The following table gives the minimum direct gaps of 12 crystals that contain germanium, as calculated in FLEUR with LDA (VWN). Before these calculations, the structures were relaxed with PBE. The mean atomic mass in the table is not a result of the calculations. It follows directly from the formula.

```
crystal                    mean atomic mass (u)  minimum direct gap (eV)
Zn2GeSnO6 (R3)                             41.8                    1.156
SiGeO4 (Cmmm)                              27.5                    2.630
Si5GeSnC5 (R3)                             32.7                    2.106
Si2GeSnO8 (Immm)                           31.3                    2.096
SiGeS4 (I-4)                               38.2                    2.340
GeTe (R3m)                                100.1                    0.746
Mg2SiGeO6 (R3)                             24.5                    4.454
RbGeI3 (cubic perovskite)                 107.8                    0.589
Mg2GeSe3 (P-3m1)                           59.7                    1.118
TiGeO4 (Cmmm)                              30.7                    1.085
Cd2GeSnO6 (R3)                             51.2                    0.566
GeO2 (P3_221)                              34.9                    3.150
```

The minimum direct gap and the mean atomic mass mostly move in opposite directions. A crystal with a larger minimum direct gap usually has a lower mean atomic mass. One exception: SiGeS4 has a larger minimum direct gap than TiGeO4 (2.340 eV against 1.085 eV), while the mean atomic mass of SiGeS4 is higher (38.2 u against 30.7 u). Splitting the table by whether the crystals contain silicon gives 5 crystals with a mean minimum direct gap of 2.725 eV, and a mean of 1.201 eV for the rest. The largest minimum direct gap in the table belongs to Mg2SiGeO6 (4.454 eV), and the smallest belongs to Cd2GeSnO6 (0.566 eV).